The formation energy and volume per atom given here for 12 crystals of space group C2/m are calculated values (PBE, GPAW 26.7.0). Unlike the other columns, the mean atomic mass was derived from the formula.

| crystal | formation energy (eV/atom) | mean atomic mass (u) | volume per atom (Å³) |
|---|---|---|---|
| TaW7 | -0.0520 | 183.5 | 16.333 |
| Ge8Te3Se2S3 | -0.1434 | 76.1 | 23.551 |
| KLaAl8 | -0.1566 | 39.4 | 22.191 |
| W3Si4Ge2 | -0.1758 | 89.9 | 14.272 |
| Ge8Se5S3 | -0.2159 | 67.0 | 21.553 |
| CaGa4 | -0.3547 | 63.8 | 20.973 |
| InCu7O4 | -0.3889 | 52.0 | 14.856 |
| HfTa2C3 | -0.7960 | 96.1 | 11.636 |
| V2NiS4 | -0.8108 | 41.3 | 14.862 |
| Sc2CoIrO6 | -1.9957 | 43.7 | 10.597 |
| Nb2O5 | -2.7017 | 38.0 | 14.262 |
| Al2O3 | -2.9344 | 20.4 | 9.745 |

TaW7 has the highest formation energy of all entries, -0.0520 eV/atom, while Al2O3 has the lowest formation energy, -2.9344 eV/atom. For most pairs of crystals in the table, the one with the larger volume per atom also has the higher formation energy. Compared with TaW7, KLaAl8 has a larger volume per atom (22.191 Å³ against 16.333 Å³) and nevertheless a lower formation energy (-0.1566 eV/atom against -0.0520 eV/atom). For the 4 crystals that contain oxygen, the mean formation energy is -2.0052 eV/atom. For the remaining crystals it is -0.3382 eV/atom. Although the volume per atom of W3Si4Ge2 (14.272 Å³) is close to that of Nb2O5 (14.262 Å³), their formation energy differs markedly: -0.1758 eV/atom against -2.7017 eV/atom.